Listed here are 17 crystals that contain lead with their minimum direct gaps, as calculated with HSE06@PBE in GPAW. Before these calculations I relaxed the crystal structures with a different method, PBEsol. Mean atomic masses are taken from the formula of each crystal. They are not calculated results. Whether all of these crystals can actually be made is not something such calculations reveal, and some exist only on paper.

```
crystal                    mean atomic mass (u)  minimum direct gap (eV)
Pb5TeSe4 (C2/m)                           147.9                    0.643
CdPbS2 (R-3m)                              95.9                    1.652
CdPb2Te3 (C2)                             151.6                    1.415
LiPb2BiO6 (R3)                             72.6                    2.143
ZnPbSe2 (R3m)                             107.6                    1.912
ZrHfSn2Pb4O12 (Amm2)                       76.4                    3.558
CdPb4SeS4 (Cm)                            114.8                    1.263
SrHf2PbSe6 (Amm2)                         112.6                    1.291
YInPb2Se5 (Cmc2_1)                        112.6                    1.921
Si2PbC3 (P3m1)                             49.9                    2.136
BaZr2PbO6 (I4mm)                           62.3                    5.277
HfSiGePbO8 (Imm2)                          51.2                    2.409
MoPbO4 (I4_1/a)                            61.2                    3.971
Cs4HfPbCl12 (R-3m)                         74.6                    2.870
ZrSn2PbO6 (Fm-3m)                          63.2                    2.857
PbZrO3 (cubic perovskite)                  69.3                    3.498
KPbBr3 (cubic perovskite)                  97.2                    1.973
```

A larger minimum direct gap mostly goes with a lower mean atomic mass in this table. ZrHfSn2Pb4O12 has a larger minimum direct gap than Si2PbC3 (3.558 eV against 2.136 eV), yet its mean atomic mass is higher: 76.4 u against 49.9 u. Another case that does not fit is PbZrO3 compared with HfSiGePbO8. With 3.498 eV against 2.409 eV, PbZrO3 has the larger minimum direct gap, and still its mean atomic mass of 69.3 u is higher than the 51.2 u I obtain for HfSiGePbO8. I compared the 4 crystals that contain zirconium with the remainder. Their mean minimum direct gap is 3.798 eV, that of the others 1.969 eV. Of the crystals listed, BaZr2PbO6 has the largest minimum direct gap, 5.277 eV, and Pb5TeSe4 the smallest, 0.643 eV.